Calculated Poisson's ratio and elastic constant C44 of crystals of space group R3m

Listed below are 10 crystals of space group R3m with their Poisson's ratio and elastic constant C44. All values were computed with PET-OMat-S using UPET.

```
crystal       Poisson's ratio  C44 (GPa)
Ti6VC2N5                0.242     178.37
Hf2TaNbC2N2             0.262     162.05
HfVCN                   0.253     145.76
LiFe3Co3Si4             0.298      65.05
MoSiC2                  0.352      57.23
PtGeTeS                 0.342      37.73
Ni2PtRu2Si10            0.398      34.24
AlIn4As2P3              0.274      26.76
Zn2TeS                  0.304      18.68
ZnCuTeS                 0.400      16.74
```

A higher elastic constant C44 mostly goes with a lower Poisson's ratio in these crystals. A deviation: MoSiC2 has elastic constant C44 57.23 GPa and Poisson's ratio 0.352, while AlIn4As2P3 has elastic constant C44 26.76 GPa and Poisson's ratio 0.274. Although the elastic constant C44 of MoSiC2 is higher, its Poisson's ratio is higher. Averaged over the 3 crystals that contain nitrogen, the Poisson's ratio is 0.252. The average over the others is 0.338. No crystal in the table exceeds ZnCuTeS in Poisson's ratio (0.400), and none falls below Ti6VC2N5 (0.242).